### Computed values: densities of states near the Fermi level of crystals that contain silicon

Calculations with revTPSS in VASP 6.6.1 gave the densities of states near the Fermi level of 17 crystals that contain silicon. These values are collected in the table. All structures had first been relaxed with PBE. The mean atomic mass was worked out from the formula. The calculations did not produce it.

| crystal | structure | mean atomic mass (u) | DOS within 0.2 eV of the Fermi level (states/eV per atom) |
|---|---|---|---|
| Ti2NbSi6 | C222 | 40 | 0.30 |
| MgNi4Si | P-6m2 | 48 | 0.62 |
| HfTaSi4 | F222 | 79 | 0.23 |
| ZrTa3Si4 | Pm | 93 | 0.52 |
| ZrV3Si4 | Pm | 45 | 0.76 |
| PtRuSiGe | P4mm | 99 | 0.39 |
| CoNiSi4 | R-3m | 38 | 0.18 |
| Si2GeSn | R3m | 62 | 0.06 |
| HfSi2Ge2C | P3m1 | 65 | 0.42 |
| Ni2SiGe | P2_1/m | 55 | 0.31 |
| HfTiSi2 | Cmmm | 71 | 0.52 |
| TiMoSi4 | Amm2 | 43 | 0.57 |
| TiNiIr2Si4 | Pm | 75 | 0.55 |
| Zr2VCo3Si3 | Amm2 | 55 | 0.75 |
| SiSn | P-3m1 | 73 | 0.30 |
| ZrTi3Si4 | Pm | 43 | 0.31 |
| NiPdSi | P3m1 | 64 | 0.41 |

Here the mean atomic mass does not follow the density of states near the Fermi level in any clear pattern. In density of states near the Fermi level, ZrV3Si4 leads the table with 0.76 states/eV per atom. Si2GeSn comes last with 0.06 states/eV per atom.